**Table: bulk modulus, Debye temperature and Poisson's ratio for crystals that contain tantalum**

All values below come from r2SCAN+rVV10 calculations in VASP and give the bulk modulus, Debye temperature and Poisson's ratio of 9 crystals that contain tantalum.

```
crystal         structure  bulk modulus (GPa)  elastic Debye temperature (K)  Poisson's ratio
TaRu3          Cu3Au type                 307                            434             0.30
KTaSe3   cubic perovskite                  75                            282             0.29
TaFeSb       half-Heusler                 194                            378             0.28
KTaS3    cubic perovskite                  92                            382             0.27
TaAlRu2           Heusler                 266                            488             0.26
KTaO3    cubic perovskite                 215                            624             0.24
TaB2               P6/mmm                 319                            646             0.23
TaSi2              P6_222                 199                            563             0.19
TaSi2              I4/mmm                 194                            558             0.18
```

Sorting by Debye temperature roughly reverses the order by Poisson's ratio: the higher the Debye temperature, the lower the Poisson's ratio, on the whole. Compare TaRu3 with TaFeSb: the Debye temperature of TaRu3 is higher at 434 K (against 378 K), but its Poisson's ratio of 0.30 is higher than the 0.28 of TaFeSb. Of all entries, TaSi2 (I4/mmm) shows the lowest Poisson's ratio, 0.18, and TaRu3 the highest Poisson's ratio, 0.30.